Computed effective hole mass and minimum direct gap across crystals that contain indium

We report the effective hole mass and minimum direct gap of 7 crystals that contain indium, calculated at the r2SCAN+D3(BJ) level with GPAW. Prior to these calculations, the geometries were relaxed using r2SCAN. The mean atomic mass is not a calculated result but follows from the formula. Some of these crystals exist only on paper, and calculations of this type cannot tell whether all of them can be made.

| crystal | mean atomic mass (u) | hole mass (mₑ) | minimum direct gap (eV) |
|---|---|---|---|
| AlGaIn2Sb4 (Cm) | 101.67 | 0.07 | 0.380 |
| In5As3P2 (Imm2) | 86.08 | 0.08 | 0.406 |
| AlGaIn2As4 (Cm) | 78.25 | 0.12 | 0.709 |
| AlGaIn2N4 (Cm) | 47.80 | 0.32 | 1.131 |
| AlGa2In3P6 (Cm) | 58.06 | 0.24 | 1.406 |
| AlGaIn2P4 (Cm) | 56.28 | 0.24 | 1.668 |
| Zn2Al3InO8 (R-3m) | 32.47 | 1.77 | 3.616 |

We find the smallest effective hole mass for AlGaIn2Sb4, 0.07 mₑ, and the largest for Zn2Al3InO8, 1.77 mₑ. Crystals with a higher mean atomic mass tend to have a smaller effective hole mass. Effective hole mass decreases monotonically along AlGaIn2N4 0.32 mₑ, AlGaIn2P4 0.24 mₑ, AlGaIn2As4 0.12 mₑ, AlGaIn2Sb4 0.07 mₑ, where a single element moves down its group.